Calculated band gaps for crystals of space group P2_1

We have now calculated the band gaps for 11 crystals of space group P2_1, using LDA in VASP 6.6.1, and the results are collected in the table. All geometries come from an earlier relaxation with PBEsol. Unlike the other columns, the mean atomic mass comes straight from the formula rather than from the calculations.

```
crystal   band gap (eV)  mean atomic mass (u)
RuMoGe2            0.00                    86
LaTaO4             2.45                    64
YTaO4              3.01                    56
NbMnSi2            0.00                    51
HfVO4              0.00                    49
HfTiO4             2.40                    48
ScTaO4             3.08                    48
CoNiSi2            0.00                    43
Al2CoNi            0.00                    43
ZnTeH4N2           2.11                    28
AlNO4              5.31                    17
```

Here is the band gap along one group: ScTaO4 3.08 eV, YTaO4 3.01 eV, LaTaO4 2.45 eV. It decreases at every step. Across these crystals, the band gap does not follow the mean atomic mass in any obvious direction. Splitting the table, we find a mean band gap of 2.71 eV for the 6 crystals that contain oxygen and 0.42 eV for the others.